## Data for crystals of space group Imm2: calculated minimum optical phonon frequency, mean nearest-neighbour distance and maximum zone-centre phonon frequency without LO shift

This table collects calculated minimum optical phonon frequency, mean nearest-neighbour distance and maximum zone-centre phonon frequency without LO shift for 9 crystals of space group Imm2. The method throughout is MACE-MPA-0+D3(BJ), and the program is MACE. The mean atomic mass is not a result of the calculations. It follows directly from the chemical formula.

```json
[
  {"crystal": "LiNO2", "min. optical phonon at Γ (cm⁻¹)": 154, "mean nearest-neighbour distance (Å)": 1.50, "mean atomic mass (u)": 13.24, "max. phonon at Γ, no LO shift (cm⁻¹)": 1311.4},
  {"crystal": "Si2SnCO8", "min. optical phonon at Γ (cm⁻¹)": 72, "mean nearest-neighbour distance (Å)": 1.58, "mean atomic mass (u)": 26.24, "max. phonon at Γ, no LO shift (cm⁻¹)": 2388.0},
  {"crystal": "ZrAl2PbO6", "min. optical phonon at Γ (cm⁻¹)": -201, "mean nearest-neighbour distance (Å)": 1.98, "mean atomic mass (u)": 44.84, "max. phonon at Γ, no LO shift (cm⁻¹)": 738.7},
  {"crystal": "Al3PN2", "min. optical phonon at Γ (cm⁻¹)": 192, "mean nearest-neighbour distance (Å)": 1.98, "mean atomic mass (u)": 23.32, "max. phonon at Γ, no LO shift (cm⁻¹)": 622.8},
  {"crystal": "BaCaTi2O6", "min. optical phonon at Γ (cm⁻¹)": -80, "mean nearest-neighbour distance (Å)": 2.05, "mean atomic mass (u)": 36.91, "max. phonon at Γ, no LO shift (cm⁻¹)": 788.4},
  {"crystal": "ZnCdSn2O4", "min. optical phonon at Γ (cm⁻¹)": -36, "mean nearest-neighbour distance (Å)": 2.10, "mean atomic mass (u)": 59.90, "max. phonon at Γ, no LO shift (cm⁻¹)": 529.7},
  {"crystal": "Mg4Zn3O7", "min. optical phonon at Γ (cm⁻¹)": 104, "mean nearest-neighbour distance (Å)": 2.11, "mean atomic mass (u)": 28.95, "max. phonon at Γ, no LO shift (cm⁻¹)": 572.7},
  {"crystal": "BaSrZr2O6", "min. optical phonon at Γ (cm⁻¹)": -35, "mean nearest-neighbour distance (Å)": 2.21, "mean atomic mass (u)": 50.34, "max. phonon at Γ, no LO shift (cm⁻¹)": 759.0},
  {"crystal": "Cd4HgTe5", "min. optical phonon at Γ (cm⁻¹)": 21, "mean nearest-neighbour distance (Å)": 2.83, "mean atomic mass (u)": 128.82, "max. phonon at Γ, no LO shift (cm⁻¹)": 152.4}
]
```

Among these crystals the mean nearest-neighbour distance is largest for Cd4HgTe5 and smallest for LiNO2, with values of 2.83 Å and 1.50 Å. Broadly, the mean atomic mass follows the mean nearest-neighbour distance: a larger mean nearest-neighbour distance mostly goes with a higher mean atomic mass. One exception is Mg4Zn3O7. Its mean nearest-neighbour distance is larger than that of ZrAl2PbO6 (2.11 Å against 1.98 Å), yet its mean atomic mass is lower (28.95 u against 44.84 u). The frequencies in this table follow the common convention that imaginary values are printed with a minus sign. Whenever one appears, the structure it belongs to is not stable in this form.